The table lists the band gaps of 15 crystals that contain gallium, calculated with PBE+D3(BJ) in GPAW. Atomic positions and cell parameters were taken from earlier relaxations with PBEsol. Unlike the other columns, the mean atomic mass was derived from the formula.

```
crystal	structure	band gap (eV)	mean atomic mass (u)
AlGaSe3	Cm	0.77	66.7
Ga3B3AsN5	Cm	0.66	32.2
LiGa2CuS4	Aem2	1.23	42.3
GaTlAsP	R3m	0.00	95.0
Al2GaIn3N6	P31m	0.82	46.0
Al7Ga2As6P3	Cm	1.44	48.4
AlGa2N3	Cm	2.69	34.7
Ga2AsN	R3m	0.00	57.1
GaIn4P5	Imm2	0.81	68.4
AlGa2In3Sb6	C2	0.00	103.5
GaP	zinc blende	1.66	50.3
AlGa2InSb3As	Pm	0.00	90.2
AlGaIn2SeS3	Pm	1.21	62.7
GaInBiSb	R3m	0.00	128.8
AlGa2InAs4	Pm	0.23	72.6
```

For most pairs of crystals in the table, the one with the higher mean atomic mass has the smaller band gap. Compared with Ga3B3AsN5, GaP has a higher mean atomic mass (50.3 u against 32.2 u) and nevertheless a larger band gap (1.66 eV against 0.66 eV). For the 3 crystals that contain antimony, the mean band gap is 0.00 eV. For the remaining crystals it is 0.96 eV. The band gaps obtained with PBE+D3(BJ) tend to fall below the measured ones.